Below are 10 films with (001) faces. For each, the electron affinity and minimum direct gap are given. The values come from PBEsol calculations in Quantum ESPRESSO.

```
crystal        crystal structure                    film  electron affinity (eV)  minimum direct gap (eV)
WPbO4(001)                I4_1/a                  14.9 Å                     4.0                     3.19
Sc2SnO5(001)                Cmcm                  15.7 Å                     2.0                     3.57
ZrTiO4(001)               I4_1/a                   5.2 Å                     4.2                     3.25
Rb2CaH3F(001)                  –  15 Å, F at the surface                     0.7                     3.31
Si(001)                     C2/m        20.4 Å, H-capped                     4.1                     0.72
ZnO(001)               rock salt                   6.4 Å                     4.4                     2.30
Sc2GaN3(001)              I4/mmm                  13.2 Å                     3.3                     0.20
Bi2SO2(001)                 Pnnm                   7.6 Å                     3.4                     1.76
Mg2ZnO3(001)                Immm                   4.5 Å                     3.5                     0.44
Ge2SnO6(001)                C2/c                   5.3 Å                     5.6                     1.50
```

In this table the minimum direct gap and the electron affinity show no clear relation. Sc2SnO5(001) has the largest minimum direct gap in the table, 3.57 eV. Sc2GaN3(001) has the smallest minimum direct gap, 0.20 eV.